The table below lists the density, formation energy and mean nearest-neighbour distance of 8 crystals of space group R-3m, which I calculated with PET-OMat-S in UPET.

```
crystal      density (g/cm³)  formation energy (eV/atom)  mean nearest-neighbour distance (Å)
Cs4NbBiCl12              3.1                       -1.77                                2.775
Zr2BC                    6.2                       -0.66                                2.378
MnCuSe2                  6.3                       -0.25                                2.624
NbVC2                    6.8                       -0.45                                2.149
CdFe2Co4Si               8.4                       -0.09                                2.390
Ni2Cu5                   9.0                        0.00                                2.515
HfNi3                   11.5                       -0.53                                2.535
AgAu4                   16.6                       -0.03                                2.923
```

No crystal in the table exceeds Ni2Cu5 in formation energy (0.00 eV/atom), and none falls below Cs4NbBiCl12 (-1.77 eV/atom). Crystals with a higher density tend to have a higher formation energy as well, though not in every case. Not every crystal fits. Compared with MnCuSe2, HfNi3 has a higher density (11.5 g/cm³ versus 6.3 g/cm³) but a lower formation energy (-0.53 eV/atom versus -0.25 eV/atom).